Using the unnamed code, the band gap, volume per atom and lattice parameter c of the 6 crystals of space group I4/m collected in this table were computed with PBE+D3(BJ).

```
crystal  band gap (eV)  volume per atom (Å³)   c (Å)
NbH5             0.000                  5.75  3.3757
PF5              6.003                 13.13  3.6421
AsF5             3.934                 14.32  3.8569
NbF5             4.507                 15.16  4.0891
NbCl5            1.709                 26.57  4.9602
NbBr5            1.052                 30.71  5.2649
```

Here, lattice parameter c and volume per atom put the crystals in the same sequence, with no entry out of place. Each step down the group in NbF5 15.16 Å³, NbCl5 26.57 Å³, NbBr5 30.71 Å³ is accompanied by an increase in the volume per atom.